# Table of formation energy, net spin moment per atom outside the frozen 4f shells and volume per atom for crystals of space group P6_3/mmc

We use VASP to calculate, with PBE, the formation energy, net spin moment per atom outside the frozen 4f shells and volume per atom of 13 crystals of space group P6_3/mmc. The table collects the results. The formula fixes the mean atomic mass, so no calculation enters it.

```
crystal	formation energy (eV/atom)	net moment per atom, without frozen 4f (μB)	mean atomic mass (u)	volume per atom (Å³)
Tb3Fe7C2	-0.099	0.82	74.31	13.4
TmMn9Ag2	0.215	0.41	73.26	14.2
NdNi5Sn	-0.332	0.01	79.49	14.7
Tb3Mn6Si2Ge	-0.288	1.08	77.93	16.3
Sm2CrFe3	0.134	0.45	86.71	16.8
ErMnGe3	-0.323	0.36	88.02	17.9
HoNiAs	-1.056	0.00	99.52	18.0
NdNiP	-1.164	0.00	77.97	18.4
DyCoPt	-0.650	0.08	138.84	18.9
Ho2In3Ni	-0.333	0.02	122.17	22.4
Nd6Hf3Cr4Ni	0.343	0.11	119.11	23.2
Tm9V4Ru	0.075	0.13	130.37	24.0
Tb3Ni2Bi2Sb	-0.692	0.00	141.74	24.4
```

Crystals with a larger net spin moment per atom outside the frozen 4f shells mostly have a higher formation energy as well. Compare Tb3Mn6Si2Ge and Nd6Hf3Cr4Ni. The net spin moment per atom outside the frozen 4f shells of Tb3Mn6Si2Ge is larger, 1.08 μB against 0.11 μB, but its formation energy is lower: -0.288 eV/atom against 0.343 eV/atom.